The table contains 12 crystals that contain molybdenum. For each crystal it shows the Poisson's ratio and volume per atom, calculated with LDA in VASP.

| crystal | Poisson's ratio | volume per atom (Å³) |
|---|---|---|
| NiMo3 (Pm-3n) | 0.320 | 13.8 |
| Li2ZrMoO6 (R-3) | 0.263 | 10.5 |
| Al5AgWMo (P4/mmm) | 0.252 | 14.9 |
| NaMoO3 (cubic perovskite) | 0.294 | 11.3 |
| MnMo (CsCl type) | 0.397 | 12.6 |
| MoAsBr (R3m) | 0.228 | 19.3 |
| WMoN2 (Pmm2) | 0.310 | 9.9 |
| MoSe2 (P6_3/mmc) | 0.201 | 19.5 |
| MoSn2 (P6_222) | 0.261 | 18.8 |
| MoS2 (P6_3/mmc) | 0.205 | 17.0 |
| ZrMoSi2 (Pmm2) | 0.325 | 15.8 |
| MoTeSe (P-6m2) | 0.194 | 21.6 |

The Poisson's ratio and the volume per atom tend to move in opposite directions: a higher Poisson's ratio usually goes with a smaller volume per atom. Compare ZrMoSi2 and Li2ZrMoO6. ZrMoSi2 has the higher Poisson's ratio, 0.325 against 0.263. Its volume per atom, however, is larger: 15.8 Å³ against 10.5 Å³. Compare Li2ZrMoO6 and MoSn2. Their Poisson's ratios are close, 0.263 against 0.261. Their volumes per atom are not: 10.5 Å³ against 18.8 Å³.